**Computed Debye temperature, bulk modulus, Young's modulus and longitudinal speed of sound of crystals that contain aluminium**

Given below: Debye temperature, bulk modulus, Young's modulus and longitudinal speed of sound of 14 crystals that contain aluminium. All values were calculated with MACE-MPA-0, using MACE 0.3.16.

\begin{tabular}{lrrrr}
\hline
crystal & elastic Debye temperature (K) & bulk modulus (GPa) & Young's modulus (GPa) & longitudinal speed of sound (km/s) \\
\hline
ZrAlWC (P6\_3mc) & 417 & 153.7 & 212.83 & 5.50 \\
Li2Al2SeS3 (C2) & 367 & 43.5 & 57.23 & 5.52 \\
BaZrAl4Au4 (P4mm) & 196 & 79.5 & 63.49 & 3.50 \\
Al6NiAg3 (P-3m1) & 283 & 86.2 & 68.23 & 4.74 \\
ScAlGaN3 (P3m1) & 726 & 225.1 & 290.86 & 8.57 \\
AlMo (Cmmm) & 444 & 199.3 & 194.25 & 6.66 \\
LaAl6 (P4/nbm) & 319 & 75.9 & 64.24 & 5.54 \\
AlInIr6 (P4/mmm) & 326 & 265.4 & 275.62 & 4.77 \\
Lu2ScAlO6 (C2/m) & 337 & 170.1 & 107.03 & 5.39 \\
Al8CoNi3 (C2/m) & 462 & 106.8 & 126.75 & 6.46 \\
AlCoCuIr (F-43m) & 355 & 193.9 & 183.76 & 5.07 \\
Ti2AlGa (P4/mmm) & 495 & 125.5 & 179.40 & 6.62 \\
Al8NiAgIr2 (C222) & 342 & 134.5 & 119.24 & 5.35 \\
Al3SbAsP (Pmm2) & 359 & 73.8 & 89.35 & 5.82 \\
\hline
\end{tabular}

The bulk modulus tends to be higher where the Young's modulus is higher. This does not hold for Ti2AlGa and Lu2ScAlO6. The Young's modulus of Ti2AlGa, 179.40 GPa, exceeds the 107.03 GPa of Lu2ScAlO6, but the bulk modulus of Ti2AlGa is lower: 125.5 GPa against 170.1 GPa.